**Net spin moment per atom and mean nearest-neighbour distance across a set of films with (010) faces**

We calculated the net spin moment per atom and mean nearest-neighbour distance of 6 films with (010) faces with LDA, using the unnamed code. The results are shown in the table below.

```
crystal         crystal structure                     film  net moment per atom (μB)  mean nearest-neighbour distance (Å)
TiVO4(010)                   Cmmm                   12.9 Å                       0.2                               1.8486
FeCo2Pt(010)                 C2/m                    7.7 Å                       1.6                               2.3957
Hf2V2SO7(010)                   –   13 Å, S at the surface                       0.2                               1.9709
Hf2V2SeO7(010)                  –  13 Å, Se at the surface                       0.2                               1.9814
HfVO4(010)                      –   13 Å, O at the surface                       0.2                               1.9095
FeCoNi(010)                  Imm2                    7.0 Å                       1.6                               2.3939
```

There is a tendency in the table: where the mean nearest-neighbour distance is larger, the net spin moment per atom is usually larger as well. It is a tendency, not a strict law, so some crystals may not follow it. The crystal with the largest mean nearest-neighbour distance is FeCo2Pt(010) (2.3957 Å), and the one with the smallest mean nearest-neighbour distance is TiVO4(010) (1.8486 Å).